Calculations with HLE16 in VASP give the minimum direct gaps of the 8 crystals of space group R3m listed in the table below. A word on the structures: they were relaxed with r2SCAN before the calculations reported here. The mean atomic mass in the table is not a result of the calculations. It follows directly from the formula.

```
crystal	mean atomic mass (u)	minimum direct gap (eV)
Al2Ga3N5	33.32	3.263
Al5As3P2	42.16	2.687
Al2Ga3P5	41.80	2.440
Ga5As3P2	63.53	1.239
Al2Ga3As5	63.77	1.132
Al4SbAs2P	51.31	1.120
In5As3P2	86.08	0.401
Al2Ga3Sb5	87.19	0.354
```

The largest minimum direct gap in the table belongs to Al2Ga3N5 (3.263 eV), the smallest to Al2Ga3Sb5 (0.354 eV). On the whole, the minimum direct gap is smaller where the mean atomic mass is higher. This is a tendency, not a strict law. Al5As3P2 is an exception: its mean atomic mass is higher than that of Al2Ga3P5 (42.16 u against 41.80 u), yet its minimum direct gap is larger, 2.687 eV against 2.440 eV.